# Data set on films that contain carbon, with work function and density of states near the Fermi level

For 12 films that contain carbon, work function and density of states near the Fermi level were calculated with PBE in CP2K 2026.2 and are given in the table. Before these calculations, the structures had been relaxed with PBEsol.

```json
[
  {"crystal": "Zr3CN2(001)", "crystal structure": "Immm", "film": "14.6 Å", "work function (eV)": 2.5, "DOS within 0.2 eV of the Fermi level (states/eV per atom)": 0.329},
  {"crystal": "Ti2CN(110)", "crystal structure": "P4/mmm", "film": "10.6 Å", "work function (eV)": 3.4, "DOS within 0.2 eV of the Fermi level (states/eV per atom)": 0.319},
  {"crystal": "ZrHfCN(010)", "crystal structure": "P2_1/m", "film": "4.9 Å", "work function (eV)": 3.4, "DOS within 0.2 eV of the Fermi level (states/eV per atom)": 0.409},
  {"crystal": "NbC(001)", "crystal structure": "rock salt", "film": "4.4 Å", "work function (eV)": 3.6, "DOS within 0.2 eV of the Fermi level (states/eV per atom)": 0.334},
  {"crystal": "HfC(110)", "crystal structure": "rock salt", "film": "9.8 Å", "work function (eV)": 3.6, "DOS within 0.2 eV of the Fermi level (states/eV per atom)": 0.310},
  {"crystal": "ZrHf2C3(001)", "crystal structure": "Immm", "film": "4.9 Å", "work function (eV)": 3.6, "DOS within 0.2 eV of the Fermi level (states/eV per atom)": 0.518},
  {"crystal": "ZrNbC2(11-20)", "crystal structure": "R-3m", "film": "6.4 Å", "work function (eV)": 3.6, "DOS within 0.2 eV of the Fermi level (states/eV per atom)": 0.430},
  {"crystal": "ZrTaC2(11-20)", "crystal structure": "R-3m", "film": "6.4 Å", "work function (eV)": 3.7, "DOS within 0.2 eV of the Fermi level (states/eV per atom)": 0.434},
  {"crystal": "Ta2CS(11-20)", "crystal structure": "R-3m", "film": "11.3 Å", "work function (eV)": 4.0, "DOS within 0.2 eV of the Fermi level (states/eV per atom)": 0.489},
  {"crystal": "HfTiC2(110)", "crystal structure": "P4/mmm", "film": "8.9 Å", "work function (eV)": 4.1, "DOS within 0.2 eV of the Fermi level (states/eV per atom)": 0.165},
  {"crystal": "Hf2SiC(100)", "crystal structure": "Pmn2_1", "film": "6.4 Å", "work function (eV)": 4.1, "DOS within 0.2 eV of the Fermi level (states/eV per atom)": 0.373},
  {"crystal": "WSiC2(11-20)", "crystal structure": "P6_3mc", "film": "7.7 Å", "work function (eV)": 4.7, "DOS within 0.2 eV of the Fermi level (states/eV per atom)": 0.292}
]
```

- Across these crystals, the work function showed no clear dependence on the density of states near the Fermi level.
- Crystals that contain zirconium, 5 in all, averaged 0.424 states/eV per atom in density of states near the Fermi level, against 0.326 states/eV per atom for the remaining ones.
- At the top of the range in density of states near the Fermi level stood ZrHf2C3(001) with 0.518 states/eV per atom, and at the bottom HfTiC2(110) with 0.165 states/eV per atom.
- A similar density of states near the Fermi level (0.329 states/eV per atom for Zr3CN2(001), 0.334 states/eV per atom for NbC(001)) did not mean a similar work function, which came out as 2.5 eV and 3.6 eV.